## Crystals that contain carbon: maximum zone-centre phonon frequency without LO shift, formation energy, mean nearest-neighbour distance and minimum optical phonon frequency

Here we collect calculated maximum zone-centre phonon frequency without LO shift, formation energy, mean nearest-neighbour distance and minimum optical phonon frequency for 14 crystals that contain carbon. The calculations used PET-OMat-S and were run in UPET.

| crystal | structure | max. phonon at Γ, no LO shift (cm⁻¹) | formation energy (eV/atom) | mean nearest-neighbour distance (Å) | min. optical phonon at Γ (cm⁻¹) |
|---|---|---|---|---|---|
| MgGa2C2 | P-6m2 | 768.0 | 0.781 | 2.0421 | -63.2 |
| Si3SnPbC3 | Cm | 863.3 | 0.568 | 2.0216 | 26.9 |
| Si3SnC2 | I-4m2 | 795.1 | 0.181 | 2.0887 | 42.9 |
| Ni2TeCS2 | P2_1 | 769.1 | 0.189 | 2.0211 | 49.3 |
| Ge2Sn3C | Imm2 | 580.7 | 0.379 | 2.2871 | 55.7 |
| HfTa4W2C7 | R3m | 676.3 | -0.456 | 2.2190 | 60.6 |
| Ti5TaSi2C4 | P-3m1 | 666.4 | -0.847 | 2.2218 | 73.2 |
| NbCrAlC | P6_3mc | 626.8 | -0.312 | 2.2154 | 85.9 |
| ZrHf2CrC4 | C2/m | 693.5 | -0.579 | 2.2323 | 94.2 |
| Hf2TiCN2 | P3m1 | 616.4 | -1.544 | 2.2144 | 96.5 |
| TaWSiC | Pmm2 | 587.9 | -0.044 | 2.3183 | 107.3 |
| TiTa3Nb2C3 | Cm | 655.9 | -0.602 | 2.1768 | 114.7 |
| VSiC2 | R3m | 754.5 | 0.068 | 1.9132 | 164.8 |
| TaNb2CN2 | C2 | 621.4 | -0.906 | 2.2460 | 219.3 |

The minimum optical phonon frequency and the formation energy tend to move in opposite directions here: a higher minimum optical phonon frequency usually comes with a lower formation energy. VSiC2 and Ti5TaSi2C4 go against this trend. VSiC2 has the higher minimum optical phonon frequency of the two (164.8 cm⁻¹ against 73.2 cm⁻¹), yet its formation energy (0.068 eV/atom) is higher than that of Ti5TaSi2C4 (-0.847 eV/atom).

A word on the phonon frequencies listed here: by convention a negative value stands for an imaginary frequency, and any such value shows that the structure is unstable in this form.